# Results for films with (100) faces: electron affinity and band gap

Below are electron affinity and band gap for 10 films with (100) faces. These are calculated values, obtained with PBE in the unnamed code.

```
crystal               crystal structure                    film  electron affinity (eV)  band gap (eV)
KAlF4(100)                        I-4m2                  11.0 Å                   2.669          6.156
NbAlO4(100)                        C2/m                   5.8 Å                   3.886          3.595
Ta2O5(100)                         Cmmm                   3.9 Å                   3.754          3.009
CdSO4(100)                       Pmn2_1                  16.4 Å                   4.821          2.773
PbSbClO2(100)                      Cmcm                   5.7 Å                   4.253          1.980
TaVO5(100)                       Pmn2_1                   5.6 Å                   4.808          1.573
LaAgSO(100)                      P4/nmm                   4.1 Å                   3.353          1.430
Sr3Ca3Ti6Se4O14(100)                  –  8 Å, Se at the surface                   5.759          0.939
Na3BiO4(100)                      I-42m                   7.9 Å                   5.208          0.666
Sr4As2O(100)                     I4/mmm                   9.7 Å                   2.121          0.498
```

No clear link between the band gap and the electron affinity is seen here. KAlF4(100) and Sr4As2O(100) mark the two ends of the band gap range. The value is 6.156 eV for KAlF4(100) and 0.498 eV for Sr4As2O(100).